Computed transverse speed of sound and shear modulus for crystals that contain copper

Below are the transverse speed of sound and shear modulus of 11 crystals that contain copper. All values come from calculations with PET-MAD-S 1.6 in UPET.

```
crystal     structure  transverse speed of sound (km/s)  shear modulus (GPa)
GaCo2CuO4        C2/m                              3.70                89.13
TiTaCu6          Pmm2                              2.39                56.32
LiCuAu           Imma                              2.07                40.07
Cu2HgSnSe4        I-4                              1.74                19.40
Cu3AuSn4           C2                              1.72                26.76
CuAuSnSb         P3m1                              1.71                28.96
CuAg5As2S8         C2                              1.65                13.08
Cu4SbAs          P4mm                              1.55                19.53
CuAgAu2Sn2       Immm                              1.40                22.44
In4CuAg          I422                              1.30                14.00
CuAu2Sn          P4mm                              1.08                15.55
```

The shear modulus and the transverse speed of sound tend to rise together: crystals with a higher shear modulus mostly show a higher transverse speed of sound. An exception is CuAuSnSb against Cu2HgSnSe4: CuAuSnSb has the higher shear modulus of the two (28.96 GPa against 19.40 GPa), yet its transverse speed of sound of 1.71 km/s is lower than that of Cu2HgSnSe4 (1.74 km/s). Also at odds with the tendency are CuAgAu2Sn2 and CuAg5As2S8. With 22.44 GPa against 13.08 GPa, CuAgAu2Sn2 has the higher shear modulus, while its transverse speed of sound is lower (1.40 km/s compared with 1.65 km/s for CuAg5As2S8). On average, the shear modulus is 16.51 GPa for the 3 crystals that contain silver and 36.97 GPa for the rest. The shear modulus ranges from 13.08 GPa for CuAg5As2S8 to 89.13 GPa for GaCo2CuO4. Calculations of this kind do not show whether all of these crystals can be made, and some exist only on paper.